Table of maximum zone-centre phonon frequency without LO shift and formation energy for crystals that contain zirconium

For 6 crystals that contain zirconium I calculated the maximum zone-centre phonon frequency without LO shift and formation energy with PBE in VASP. The results are in the table that follows.

| crystal | structure | max. phonon at Γ, no LO shift (cm⁻¹) | formation energy (eV/atom) |
|---|---|---|---|
| Zr2GeO6 | C222 | 935.3 | -2.6937 |
| ZrSe2 | P4_2/nmc | 222.9 | -1.0849 |
| ZrCdSeC | P3m1 | 736.3 | 0.0327 |
| RbLaZr2O6 | P4/mmm | 724.5 | -3.1937 |
| Zr3PtS8 | R-3m | 320.9 | -1.1643 |
| ZrTiNb2O8 | P-42m | 693.4 | -2.8015 |

Within this table, the formation energy does not follow the maximum zone-centre phonon frequency without LO shift in either direction.